Calculated with PET-MAD-S 1.6+D3(BJ) in UPET, the mean nearest-neighbour distance and maximum zone-centre phonon frequency without LO shift of 10 crystals that contain sulfur are collected in the table below.

```
crystal     structure  mean nearest-neighbour distance (Å)  max. phonon at Γ, no LO shift (cm⁻¹)
H2C3S2         P2_1/c                                 1.31                               3223.50
Al2Cu2SeS3         C2                                 2.28                                435.18
GaCd2AuS4       I-42m                                 2.37                                342.59
CdZnS2            R3m                                 2.37                                346.83
NbIr2BiS8      Pmn2_1                                 2.41                                395.13
TiPtSe2S2          Cm                                 2.41                                399.80
Mg7Se3S4          R3m                                 2.47                                405.38
In2S3            R-3m                                 2.57                                297.82
In8Te2Se5S       P3m1                                 2.68                                256.27
Mg5Te4S         I-4m2                                 2.69                                334.50
```

The highest maximum zone-centre phonon frequency without LO shift in the table belongs to H2C3S2 (3223.50 cm⁻¹), the lowest to In8Te2Se5S (256.27 cm⁻¹). As a general tendency, a higher maximum zone-centre phonon frequency without LO shift goes with a smaller mean nearest-neighbour distance in this table.

Against the tendency, Mg7Se3S4 shows a higher maximum zone-centre phonon frequency without LO shift than GaCd2AuS4 (405.38 cm⁻¹ vs. 342.59 cm⁻¹), while its mean nearest-neighbour distance is larger (2.47 Å vs. 2.37 Å). Comparing TiPtSe2S2 with CdZnS2 gives another exception. The maximum zone-centre phonon frequency without LO shift is higher for TiPtSe2S2 (399.80 cm⁻¹, compared with 346.83 cm⁻¹ for CdZnS2), yet the mean nearest-neighbour distance of TiPtSe2S2 is larger (2.41 Å, compared with 2.37 Å for CdZnS2).